For 14 point defects in crystals that contain silicon, the change in volume per atom and distance to the site's neighbours were calculated in MACE at the MACE-MPA-0+D3(BJ) level and are listed in the table.

```json
[
  {"crystal": "SiSe2", "crystal structure": "Ibam", "defect": "Sn-doped, cell of 36 atoms", "change in volume (%)": -1.349, "mean distance to neighbours (Å)": 2.6620},
  {"crystal": "CdCuAgSiS4", "crystal structure": "I-4", "defect": "Au-doped, cell of 32 atoms", "change in volume (%)": -0.813, "mean distance to neighbours (Å)": 2.5006},
  {"crystal": "SiGe2Sn3N8", "crystal structure": "Pm", "defect": "12.5% C", "change in volume (%)": -0.656, "mean distance to neighbours (Å)": 1.8355},
  {"crystal": "MgSiN2", "crystal structure": "Pna2_1", "defect": "Zn-doped, cell of 32 atoms", "change in volume (%)": -0.197, "mean distance to neighbours (Å)": 2.0678},
  {"crystal": "SiO2", "crystal structure": "Ima2", "defect": "4.17% N", "change in volume (%)": 0.354, "mean distance to neighbours (Å)": 1.6317},
  {"crystal": "SiGeO4", "crystal structure": "C2", "defect": "N-doped, cell of 36 atoms", "change in volume (%)": 0.618, "mean distance to neighbours (Å)": 1.6336},
  {"crystal": "Sr6SiGeO2", "crystal structure": "Imm2", "defect": "12.5% N", "change in volume (%)": 0.799, "mean distance to neighbours (Å)": 2.5067},
  {"crystal": "Si2GeO6", "crystal structure": "C2", "defect": "4.17% N", "change in volume (%)": 0.846, "mean distance to neighbours (Å)": 1.6997},
  {"crystal": "Si3Ge3N8", "crystal structure": "C2", "defect": "O-doped, cell of 28 atoms", "change in volume (%)": 1.033, "mean distance to neighbours (Å)": 1.8969},
  {"crystal": "TiSi5C6", "crystal structure": "P3m1", "defect": "In-doped, cell of 48 atoms", "change in volume (%)": 1.042, "mean distance to neighbours (Å)": 2.1907},
  {"crystal": "MgSiAs2", "crystal structure": "I-42d", "defect": "Ga-doped, cell of 32 atoms", "change in volume (%)": 1.137, "mean distance to neighbours (Å)": 2.4362},
  {"crystal": "SiGeSnN4", "crystal structure": "Pm", "defect": "Sb-doped, cell of 28 atoms", "change in volume (%)": 6.203, "mean distance to neighbours (Å)": 2.0357},
  {"crystal": "SiGe", "crystal structure": "wurtzite", "defect": "25% In", "change in volume (%)": 7.369, "mean distance to neighbours (Å)": 2.6195},
  {"crystal": "Mg2SiSnN4", "crystal structure": "I-4", "defect": "25% S", "change in volume (%)": 16.229, "mean distance to neighbours (Å)": 2.2755}
]
```

Across the table the change in volume per atom ranges from -1.349 % for Sn-doped SiSe2 to 16.229 % for Mg2SiSnN4 with 25% S. The distance to the site's neighbours varies without a clear pattern when the crystals are ordered by change in volume per atom. The mean change in volume per atom is 7.259 % for the 3 crystals that contain tin and 0.985 % for all others.